**Calculated lattice parameter c and minimum direct gap for crystals of space group I-42d that contain sulfur**

The table below lists the lattice parameter c and minimum direct gap of 6 crystals of space group I-42d that contain sulfur, calculated with r2SCAN+D3(BJ) in the unnamed plane-wave code. The column with the mean atomic mass is derived from the formula, not from the calculated results.

| crystal | c (Å) | minimum direct gap (eV) | mean atomic mass (u) |
|---|---|---|---|
| AuBS2 | 8.89 | 2.073 | 67.97 |
| AgGaS2 | 10.32 | 1.621 | 60.43 |
| SiS2 | 8.72 | 3.518 | 30.74 |
| CuBS2 | 9.00 | 1.926 | 34.62 |
| AlCuS2 | 10.43 | 2.267 | 38.66 |
| InAgS2 | 11.26 | 0.838 | 71.70 |

Of all entries, InAgS2 has the largest lattice parameter c, at 11.26 Å, while SiS2 has the smallest lattice parameter c, at 8.72 Å. Lattice parameter c and minimum direct gap run roughly against each other: the crystals with a larger lattice parameter c mostly have a smaller minimum direct gap. An exception is found for AlCuS2 and CuBS2: AlCuS2 has the larger lattice parameter c of the two (10.43 Å against 9.00 Å), yet its minimum direct gap is larger (2.267 eV against 1.926 eV).